Listed below are 15 crystals of three elements with their densities of states near the Fermi level, as computed with vdW-DF in SIESTA 5.4.2. The structures used here had been relaxed previously with a separate method, PBEsol. Unlike the other columns, the mean atomic mass is obtained directly from the formula and not from the calculations.

| crystal | structure | DOS within 0.2 eV of the Fermi level (states/eV per atom) | mean atomic mass (u) |
|---|---|---|---|
| Ta3W3N4 | P4mm | 0.27 | 115.0 |
| Be4GaRe | F-43m | 0.54 | 48.7 |
| Mg3RuC4 | Immm | 0.37 | 27.8 |
| TiVO4 | Cmmm | 0.47 | 27.1 |
| Ta3PtSi4 | Pm | 0.50 | 106.3 |
| Co3Ni4Cu3 | P3m1 | 0.92 | 60.2 |
| TaNbAl6 | C2/m | 0.13 | 54.5 |
| Hf3PtSi4 | Pm | 0.34 | 105.4 |
| CoNi2Pd2 | R3m | 1.32 | 77.8 |
| LaZnPt2 | P4/mmm | 0.40 | 148.6 |
| Co2NiPd | P2_1/m | 0.95 | 70.7 |
| Pt2SiGe | Pmn2_1 | 0.23 | 122.7 |
| Ti2AlC | P6_3/mmc | 0.34 | 33.7 |
| AlMoB | Cmcm | 0.23 | 44.6 |
| Li3RuC4 | Immm | 0.30 | 21.2 |

The values show no systematic dependence of the mean atomic mass on the density of states near the Fermi level. The highest and lowest values of the density of states near the Fermi level are those of CoNi2Pd2 (1.32 states/eV per atom) and TaNbAl6 (0.13 states/eV per atom).